Surface energy and density of states near the Fermi level for a set of films with (110) faces that contain bismuth

For 11 films with (110) faces that contain bismuth I computed the surface energy and density of states near the Fermi level with PBE in VASP 6.6.1, and the results are collected in the table below.

| crystal | crystal structure | film | surface energy (J/m²) | DOS within 0.2 eV of the Fermi level (states/eV per atom) |
|---|---|---|---|---|
| CeCuBi(110) | half-Heusler | 4.8 Å | 0.765 | 2.54 |
| PdBi2(110) | C2/m | 8.2 Å | 0.637 | 0.49 |
| NaBi(110) | P4/mmm | 9.7 Å | 0.273 | 0.44 |
| KTl2Bi(110) | Heusler | 11.5 Å | 0.218 | 0.27 |
| MgNiBi(110) | half-Heusler | 11.1 Å | 0.791 | 0.49 |
| HfPdBi(110) | I4mm | 9.6 Å | 0.959 | 0.68 |
| AlNiPdBi(110) | Pmn2_1 | 10.5 Å | 0.811 | 0.45 |
| HfPtBi(110) | I4mm | 7.2 Å | 0.971 | 0.73 |
| GaBi(110) | zinc blende | 6.8 Å | 0.331 | 0.14 |
| In2Ni3Bi2(110) | C2/m | 8.0 Å | 0.756 | 0.63 |
| PdBiSb(110) | P-1 | 9.4 Å | 0.484 | 0.51 |

Looking at the surface energy, the extremes are HfPtBi(110) at 0.971 J/m² and KTl2Bi(110) at 0.218 J/m². Crystals with a higher density of states near the Fermi level tend to have a higher surface energy as well, though the trend is not strict. The trend breaks for In2Ni3Bi2(110) relative to AlNiPdBi(110), where a higher density of states near the Fermi level (0.63 states/eV per atom rather than 0.45 states/eV per atom) comes with a surface energy that is lower, namely 0.756 J/m² rather than 0.811 J/m².